The numbers in this table are calculated, not measured: substitution energy, maximum gap near the Fermi level, change in volume per atom and distance to the site's neighbours for 14 point defects in crystals that contain indium, from r2SCAN+rVV10 runs in the unnamed code.

| crystal | crystal structure | defect | substitution energy (eV) | max. gap near the Fermi level (eV) | change in volume (%) | mean distance to neighbours (Å) |
|---|---|---|---|---|---|---|
| InS | Pnnm | Si-doped, cell of 32 atoms | 3.35 | 1.4 | 4.744 | 2.43 |
| Sc2InN3 | P-3m1 | S-doped, cell of 24 atoms | 1.54 | 1.2 | 4.248 | 2.43 |
| In2Si2O7 | C2/m | Mn-doped, cell of 33 atoms | 0.07 | 1.2 | -1.774 | 2.05 |
| Ga3InP4 | Amm2 | Mg-doped, cell of 32 atoms | 0.33 | 1.4 | -0.518 | 2.45 |
| Mg2InAgTe4 | I-42m | Cd-doped, cell of 40 atoms | 0.94 | 1.6 | -0.183 | 2.81 |
| InSe | P-6m2 | Al-doped, cell of 32 atoms | -0.34 | 0.9 | -0.988 | 2.51 |
| In2O3 | R3m | Pb-doped, cell of 35 atoms | 2.58 | 0.7 | 1.407 | 2.14 |
| InAs | wurtzite | Ga-doped, cell of 36 atoms | -0.02 | 0.2 | -1.202 | 2.48 |
| InGaZnO4 | R3m | Cr-doped, cell of 28 atoms | -1.03 | 1.5 | -2.381 | 2.04 |
| ScAlGaInO6 | R3 | Zn-doped, cell of 40 atoms | 6.22 | 3.5 | 1.306 | 2.06 |
| Ga2In6As7P | Pm | Mg-doped, cell of 32 atoms | 0.21 | 0.5 | 0.910 | 2.57 |
| InCd2AgS4 | I-42m | Ti-doped, cell of 40 atoms | -1.21 | 1.2 | -0.736 | 2.35 |
| InP | zinc blende | B-doped, cell of 32 atoms | 1.41 | 1.1 | -4.490 | 2.06 |
| InCuSe2 | I-42d | Li-doped, cell of 40 atoms | -0.23 | 0.3 | -1.321 | 2.50 |

The change in volume per atom of Si-doped InS is largest in the table at 4.744 %, while that of B-doped InP is smallest at -4.490 %. There is a general tendency for a larger change in volume per atom to come with a higher substitution energy. Compare Ti-doped InCd2AgS4 with B-doped InP: change in volume per atom is -0.736 % and -4.490 %, substitution energy is -1.21 eV and 1.41 eV. So Ti-doped InCd2AgS4 has the larger change in volume per atom but the lower substitution energy. Same story for Al-doped InSe versus Mn-doped In2Si2O7. The change in volume per atom of Al-doped InSe is larger, -0.988 % compared with -1.774 %, but its substitution energy is lower, at -0.34 eV against 0.07 eV for Mn-doped In2Si2O7.

We treat the defects as neutral and give their energies for exchange of atoms with the pure elements.